Calculated with G0W0@PBE in VASP, the band gaps of 8 crystals that contain titanium are collected in the table below. Prior to the calculations, each structure was relaxed with PBE. Mean atomic mass in the table comes from the chemical formula, not from the calculations.

| crystal | structure | band gap (eV) | mean atomic mass (u) |
|---|---|---|---|
| TiSi2O6 | C222 | 7.04 | 22 |
| TiTl2F6 | P-3m1 | 7.45 | 63 |
| Sr2TiO4 | I4/mmm | 3.76 | 41 |
| SrTi2PbO6 | Pmm2 | 3.97 | 49 |
| BaTiSnPbO6 | F-43m | 3.84 | 61 |
| TiSn3O8 | I-42m | 2.65 | 44 |
| Na2TiF6 | P-3m1 | 8.83 | 23 |
| KLaTi2O6 | Amm2 | 3.52 | 37 |

In this set, knowing the band gap of a crystal says little about its mean atomic mass. At the top of the band gap range sits Na2TiF6 with 8.83 eV. At the bottom is TiSn3O8 with 2.65 eV.